**Results for crystals of space group Cm: formation energy and band gap**

For 7 crystals of space group Cm, the table gives the formation energy and band gap. The values come from calculations with HSE06, carried out in the unnamed plane-wave code.

| crystal | formation energy (eV/atom) | band gap (eV) |
|---|---|---|
| MgCdTe2 | -0.8202 | 2.33 |
| ZnAlCuSe3 | -0.8179 | 1.74 |
| ZnGaCuSe3 | -0.7006 | 1.17 |
| ZnInCuSe3 | -0.6760 | 0.96 |
| AlGa3GeSb2Te | -0.2540 | 0.90 |
| Al5In3Sb4As4 | -0.1870 | 0.72 |
| Ga3BSb3N | 0.1540 | 0.00 |

The band gap is largest for MgCdTe2 (2.33 eV). It is smallest for Ga3BSb3N (0.00 eV). Ranking the crystals by formation energy reverses their ranking by band gap exactly. The band gap falls steadily in the series ZnAlCuSe3 1.74 eV, ZnGaCuSe3 1.17 eV, ZnInCuSe3 0.96 eV, in which one element descends its group.

A calculation of this kind does not prove that a crystal can be made. Some of the crystals here exist only on paper.